# Crystals of space group Fm-3m: density of states near the Fermi level and degree of spin polarisation near the Fermi level

The table lists density of states near the Fermi level and degree of spin polarisation near the Fermi level for 7 crystals of space group Fm-3m. All values were calculated with OFR2 in VASP. The structures used here come from a prior relaxation with r2SCAN.

```
crystal,DOS within 0.2 eV of the Fermi level (states/eV per atom),degree of spin polarisation (%)
Fe7Co,1.12,75
Fe7Ni,1.11,74
Co7W,0.87,71
MnFe7,0.96,67
Fe7Cu,0.92,66
Fe7Ru,1.37,40
Ni7W,0.98,36
```

No clear tendency links the degree of spin polarisation near the Fermi level to the density of states near the Fermi level in these data. Of all crystals in the table, Fe7Ru has the highest density of states near the Fermi level, with 1.37 states/eV per atom. Co7W has the lowest, with 0.87 states/eV per atom.